# Elastic constant C12, elastic constant C44, longitudinal speed of sound and volume per atom of crystals with the fluorite structure

Calculations with PBEsol, run in VASP, provide the elastic constant C12, elastic constant C44, longitudinal speed of sound and volume per atom of the 12 crystals with the fluorite structure in the table below.

| crystal | C12 (GPa) | C44 (GPa) | longitudinal speed of sound (km/s) | volume per atom (Å³) |
|---|---|---|---|---|
| IrSi2 | 186.99 | 37.11 | 5.05 | 15.25 |
| NiCu2 | 134.30 | 12.89 | 4.31 | 13.07 |
| CoGe2 | 114.62 | 42.56 | 5.01 | 14.53 |
| PdGe2 | 109.33 | 6.84 | 4.00 | 17.85 |
| SbO2 | 102.57 | 39.01 | 6.06 | 11.97 |
| NiGe2 | 101.93 | 36.13 | 4.77 | 15.17 |
| BiO2 | 97.90 | 35.38 | 4.71 | 13.47 |
| CoAg2 | 93.28 | 11.72 | 3.54 | 17.10 |
| TiAl2 | 68.97 | 8.21 | 5.47 | 19.36 |
| CuSn2 | 52.24 | 5.99 | 3.43 | 21.78 |
| PbCl2 | 28.16 | 8.44 | 3.30 | 27.64 |
| PbBr2 | 22.34 | 5.78 | 2.84 | 32.04 |

Of all entries, PbBr2 has the largest volume per atom, at 32.04 Å³, and SbO2 the smallest volume per atom, at 11.97 Å³. Crystals with a higher elastic constant C44 mostly have a smaller volume per atom. IrSi2 runs against this tendency: its elastic constant C44 is higher than that of NiCu2 (37.11 GPa against 12.89 GPa), yet its volume per atom is larger (15.25 Å³ against 13.07 Å³). The comparison of PbCl2 with PdGe2 shows the same kind of departure. With 8.44 GPa against 6.84 GPa, PbCl2 has the higher elastic constant C44, but its volume per atom of 27.64 Å³ is larger than that of PdGe2, which is 17.85 Å³.